# Volume per atom and density across crystals that contain carbon

The table below collects the volume per atom and density for 12 crystals that contain carbon, computed with MACE-MPA-0+D3(BJ) in MACE 0.3.16. The mean atomic mass column isn't a calculated result, since it simply follows from the formula.

```
crystal	mean atomic mass (u)	volume per atom (Å³)	density (g/cm³)
Si2PbC3 (P3m1)	49.9	12.9	6.45
SrC2 (I4/mmm)	37.2	18.5	3.34
SiC (P-6m2)	20.0	10.6	3.14
GeSiC2 (P-4m2)	31.2	11.2	4.63
Si7SnC8 (P3m1)	25.7	11.0	3.88
CO2 (Ima2)	14.7	9.5	2.58
Pb2CO6 (C2)	58.0	12.2	7.91
SrC2 (C2/c)	37.2	18.8	3.28
CO2 (P3_121)	14.7	7.3	3.34
HfC (zinc blende)	95.3	15.7	10.09
ZnCO3 (R-3c)	25.1	9.7	4.31
H4SeCN2 (P-42_1m)	15.4	13.3	1.91
```

There's a trend here: go to a larger volume per atom and the mean atomic mass tends to be higher too. Not every pair fits. With 13.3 Å³, H4SeCN2 has a larger volume per atom than GeSiC2 (11.2 Å³), and still its mean atomic mass of 15.4 u is lower than that of GeSiC2, 31.2 u. Next, SrC2 (I4/mmm) and Pb2CO6 give us one more exception. Even though SrC2 (I4/mmm) has the larger volume per atom (18.5 Å³, compared with 12.2 Å³ for Pb2CO6), the mean atomic mass of SrC2 (I4/mmm) is lower, at 37.2 u against 58.0 u. Here's one grouping: 4 crystals that contain oxygen, with a mean volume per atom of 9.7 Å³, and the others, with a mean of 14.0 Å³. Nothing in the table has a volume per atom above that of SrC2 (C2/c), 18.8 Å³, or below that of CO2 (P3_121), 7.3 Å³.